For 13 crystals with the cubic perovskite structure, the densities of states near the Fermi level were calculated with PBEsol. The calculations were run in FLEUR, and the results are collected in the table below. The geometries used here come from an earlier relaxation with r2SCAN. The column of mean atomic masses is derived from the formula, not from the calculations.

```
crystal  mean atomic mass (u)  DOS within 0.2 eV of the Fermi level (states/eV per atom)
CdTiO3                     42                                                      0.018
LaTiO3                     47                                                      0.410
AgWO3                      68                                                      0.230
BaTaO3                     73                                                      0.235
BaIrO3                     76                                                      0.891
BaPbO3                     79                                                      0.403
LaAlSe3                    81                                                      0.207
CsHgCl3                    88                                                      0.138
SrSnSe3                    89                                                      0.510
KHgBr3                     96                                                      0.178
RbHgBr3                   105                                                      0.181
CsHgBr3                   115                                                      0.187
CsCdI3                    125                                                      0.380
```

The mean atomic mass does not follow the density of states near the Fermi level in any evident way. Down the group, the density of states near the Fermi level rises at each step: KHgBr3 0.178 states/eV per atom, RbHgBr3 0.181 states/eV per atom, CsHgBr3 0.187 states/eV per atom.